The table below lists the work function, mean nearest-neighbour distance, maximum atomic spin moment and surface energy of 10 films that contain vanadium, all calculated with PBE in VASP.

| crystal | crystal structure | film | work function (eV) | mean nearest-neighbour distance (Å) | max. spin moment of an atom (μB) | surface energy (J/m²) |
|---|---|---|---|---|---|---|
| VMnO4(001) | P2_1/c | 9.8 Å | 5.37 | 1.812 | 3.55 | 0.81 |
| VF2(001) | rutile | 8.2 Å | 2.56 | 2.044 | 2.75 | 0.96 |
| NbVO4(100) | P-42_1m | 7.1 Å | 5.38 | 1.903 | 1.87 | 0.87 |
| V2O3(0001) | R-3c | 9.6 Å | 3.27 | 1.901 | 1.78 | 1.43 |
| VWO4(010) | Cmmm | 13.7 Å | 5.10 | 1.951 | 1.75 | 0.70 |
| TiVO4(100) | P-42_1m | 6.9 Å | 5.45 | 1.836 | 1.51 | 0.57 |
| VO2(001) | P4_2/mnm | 5.7 Å | 4.87 | 1.782 | 1.12 | 0.97 |
| VSi2(0001) | P6_422 | 8.5 Å | 4.13 | 2.482 | 1.06 | 2.11 |
| VNiSi(110) | half-Heusler | 3.9 Å | 4.38 | 2.272 | 0.96 | 1.95 |
| VNi2(010) | Immm | 5.3 Å | 4.49 | 2.491 | 0.82 | 2.83 |

The surface energy and the work function tend to move in opposite directions: where the surface energy is higher, the work function is usually smaller. A case that runs against it is VNi2(010), whose surface energy of 2.83 J/m² exceeds the 0.96 J/m² of VF2(001), while its work function of 4.49 eV is larger than the value for VF2(001), 2.56 eV. We find another departure from the pattern in NbVO4(100) and VWO4(010). With 0.87 J/m², the surface energy of NbVO4(100) is higher than the 0.70 J/m² of VWO4(010), and yet the work function of NbVO4(100), 5.38 eV, is larger than that of VWO4(010), 5.10 eV. Taking the 6 crystals that contain oxygen as one group, we find a mean surface energy of 0.89 J/m², and for all other crystals 1.96 J/m².